This table presents the density of states near the Fermi level and mean nearest-neighbour distance of 8 crystals that contain nitrogen. The values were computed with PW91 using Quantum ESPRESSO.

```json
[
  {"crystal": "HfN (WC type)", "DOS within 0.2 eV of the Fermi level (states/eV per atom)": 0.8, "mean nearest-neighbour distance (Å)": 2.305},
  {"crystal": "Zr2HfCN2 (P-3m1)", "DOS within 0.2 eV of the Fermi level (states/eV per atom)": 0.3, "mean nearest-neighbour distance (Å)": 2.277},
  {"crystal": "TaN (WC type)", "DOS within 0.2 eV of the Fermi level (states/eV per atom)": 0.0, "mean nearest-neighbour distance (Å)": 2.236},
  {"crystal": "NbN (WC type)", "DOS within 0.2 eV of the Fermi level (states/eV per atom)": 0.1, "mean nearest-neighbour distance (Å)": 2.236},
  {"crystal": "WN (WC type)", "DOS within 0.2 eV of the Fermi level (states/eV per atom)": 0.5, "mean nearest-neighbour distance (Å)": 2.204},
  {"crystal": "TiNb2N3 (P-3m1)", "DOS within 0.2 eV of the Fermi level (states/eV per atom)": 0.4, "mean nearest-neighbour distance (Å)": 2.170},
  {"crystal": "Ru2N (R-3m)", "DOS within 0.2 eV of the Fermi level (states/eV per atom)": 1.1, "mean nearest-neighbour distance (Å)": 2.134},
  {"crystal": "TaN (P-62m)", "DOS within 0.2 eV of the Fermi level (states/eV per atom)": 0.1, "mean nearest-neighbour distance (Å)": 2.091}
]
```

Knowing the mean nearest-neighbour distance of a crystal in the table gives little indication of its density of states near the Fermi level. The density of states near the Fermi level ranges from 0.0 states/eV per atom for TaN (WC type) to 1.1 states/eV per atom for Ru2N.